### Calculated maximum atomic spin moments of crystals of space group Ima2 that contain fluorine

We calculated the maximum atomic spin moments of 13 crystals of space group Ima2 that contain fluorine with r2SCAN, using VASP, and collected the results in the table below. We took structures that had already been relaxed with PBE+U. We list the mean atomic mass for reference. It is taken from the formula rather than computed.

\begin{tabular}{lrr}
\hline
crystal & max. spin moment of an atom (μB) & mean atomic mass (u) \\
\hline
K2InNiF7 & 1.77 & 35.0 \\
Na2InCoF7 & 2.77 & 32.1 \\
Na2CrCdF7 & 2.87 & 31.2 \\
Li2ZnCrF7 & 2.87 & 24.0 \\
Na2CaCrF7 & 2.87 & 24.6 \\
MgCoAg2F7 & 3.17 & 39.3 \\
CaLi2CoF7 & 3.24 & 22.4 \\
Li2CdCoF7 & 3.24 & 28.9 \\
Na2VFeF7 & 3.83 & 26.0 \\
MgFeAg2F7 & 4.28 & 39.0 \\
Na2FeHgF7 & 4.28 & 39.6 \\
Li2ZnFeF7 & 4.29 & 24.4 \\
MnAlAg2F7 & 4.62 & 39.1 \\
\hline
\end{tabular}

Of all the crystals listed, MnAlAg2F7 has the largest maximum atomic spin moment at 4.62 μB, while K2InNiF7 has the smallest at 1.77 μB. The maximum atomic spin moment does not follow the mean atomic mass in any obvious way here. On average, the maximum atomic spin moment is 4.17 μB for the 4 crystals that contain iron and 3.05 μB for all others. The mean atomic mass barely differs between Li2ZnCrF7 (24.0 u) and Li2ZnFeF7 (24.4 u), yet the maximum atomic spin moment is 2.87 μB for the first and 4.29 μB for the second.

Not every crystal here is known to be makeable. Calculations like these cannot show that, and some exist only on paper.